### Data set of density and volume per atom for crystals that contain sulfur

The density and volume per atom given here for 11 crystals that contain sulfur were obtained by calculation, using vdW-DF-cx as implemented in VASP 6.6.1. The column with the mean atomic mass is derived from the formula of each crystal rather than calculated.

| crystal | structure | mean atomic mass (u) | density (g/cm³) | volume per atom (Å³) |
|---|---|---|---|---|
| ZrS | rock salt | 61.64 | 5.9 | 17.4 |
| PtS2 | CdI2 type | 86.40 | 8.2 | 17.6 |
| TaS2 | CdI2 type | 81.69 | 7.2 | 18.8 |
| HfS2 | CdI2 type | 80.87 | 6.2 | 21.7 |
| GaS | P6_3/mmc | 50.89 | 3.9 | 21.8 |
| MgS | wurtzite | 28.18 | 2.1 | 22.7 |
| SnS2 | CdI2 type | 60.94 | 4.4 | 22.9 |
| HgS | zinc blende | 116.33 | 7.5 | 25.9 |
| PbS | rock salt | 119.63 | 7.7 | 25.9 |
| BaS | rock salt | 84.70 | 4.3 | 32.4 |
| SmS | zinc blende | 91.21 | 4.7 | 32.4 |

The density ranges from 2.1 g/cm³ for MgS to 8.2 g/cm³ for PtS2. Crystals with a higher mean atomic mass mostly have a higher density as well, though not in every case. Compare BaS with ZrS. Although BaS has the higher mean atomic mass (84.70 u, against 61.64 u for ZrS), its density of 4.3 g/cm³ is lower than the 5.9 g/cm³ of ZrS. Although the atoms of BaS are heavier, BaS has the lower density. This is because each atom occupies more space: 32.4 Å³, compared with 17.4 Å³ in ZrS.